Table of crystals of 5 elements with computed band gaps

For 8 crystals of 5 elements, we calculated band gaps with LDA as implemented in FLEUR, and the results are collected below. The geometries come from an earlier relaxation with rev-vdW-DF2. The mean atomic mass simply comes from the formula and is not an output of the calculations.

```
crystal               mean atomic mass (u)  band gap (eV)
TiReTeSeS2 (P3m1)                       84          0.000
NbMoTe2SeS (P3m1)                       93          0.000
GeSnBi2Sb2Te8 (C2/m)                   134          0.174
Ge2Sn2AsS2Cl (Pm)                       70          0.304
Ge3SnTeSeS2 (Pm)                        76          0.315
Ge2Sn2TeSe2S (Pm)                       88          0.481
Ge4Sn4Te2Se5S (Pm)                      90          0.513
WMoTe2SeS (P3m1)                       108          0.522
```

If we split the table, the 5 crystals that contain germanium average 0.357 eV in band gap, the remaining ones 0.174 eV. In this table, the band gap and the mean atomic mass show no clear relation to each other.

Not every crystal in this list is known to be makeable, and some exist only on paper. Calculations of this kind cannot settle that.